The table lists the maximum atomic spin moment and band gap of 8 films that contain oxygen. All values were calculated with HSE06 in the unnamed code. The geometries used here come from an earlier relaxation with r2SCAN.

```
crystal,crystal structure,film,max. spin moment of an atom (μB),band gap (eV)
TiRuO4(010),Cmmm,9.9 Å,1.2,0.0
CrAg2O2(10-10),P-3m1,7.6 Å,2.6,0.0
Mg4NiO5(100),C2/m,4.3 Å,1.4,0.0
VO2(101),P4_2/mnm,11.9 Å,1.2,0.0
CrIn2TeO8(010),Cmmm,10.3 Å,1.9,1.5
NbNiO4(001),P2/c,7.5 Å,0.9,1.7
Ba3IrO6(010),C2/m,6.0 Å,1.3,2.0
NbVO4(110),I4_1md,7.0 Å,1.5,2.4
```

These data show no clear trend of maximum atomic spin moment with band gap.